Table of density of states near the Fermi level and formation energy for crystals of space group Pm that contain carbon

This file holds density of states near the Fermi level and formation energy for 8 crystals of space group Pm that contain carbon. The values come from PBEsol calculations run in VASP 6.6.1. Note on mean atomic mass: it is derived from the formula alone.

```
crystal,DOS within 0.2 eV of the Fermi level (states/eV per atom),mean atomic mass (u),formation energy (eV/atom)
V2WCN2,0.3,54.3,-0.685
TaSi3Ge2C2,0.3,54.3,0.253
Si2Pb3C3,0.3,89.2,0.842
ZrHf3CN3,0.3,85.1,-1.667
Si4GeSnC2,0.3,41.0,0.341
NbV2CN2,0.2,39.1,-0.866
Si3SnC4,0.2,31.4,0.705
Ta2WCN2,0.1,97.6,-0.768
```

Among these crystals, the formation energy of Si2Pb3C3 is highest, at 0.842 eV/atom. The formation energy of ZrHf3CN3 is lowest, at -1.667 eV/atom. Knowing the density of states near the Fermi level of a crystal here does not help predict its formation energy. For the 4 crystals that contain silicon, the formation energy averages 0.535 eV/atom. For the remaining crystals it averages -0.997 eV/atom.